# Single layers: calculated minimum direct gap and mean nearest-neighbour distance

Below are minimum direct gap and mean nearest-neighbour distance of 7 single layers. They come from SCAN calculations run in VASP 6.6.1.

```
crystal    minimum direct gap (eV)  mean nearest-neighbour distance (Å)
GaBiTeSe2                     0.93                                2.759
Sb2Te2Se                      0.96                                2.956
MoTe2                         1.25                                2.708
BiAsTeSe2                     1.34                                2.800
GaTlSeS                       1.65                                2.531
GaInSeS                       2.26                                2.495
CdCl2                         4.61                                2.645
```

The largest minimum direct gap belongs to CdCl2. The smallest belongs to GaBiTeSe2. Where the mean nearest-neighbour distance is larger, the minimum direct gap is usually smaller.

The tendency does not hold for Sb2Te2Se and GaBiTeSe2. Sb2Te2Se has a larger mean nearest-neighbour distance (2.956 Å vs. 2.759 Å). Its minimum direct gap is nonetheless larger (0.96 eV vs. 0.93 eV). The 4 crystals that contain tellurium have a mean minimum direct gap of 1.12 eV. The others average 2.84 eV.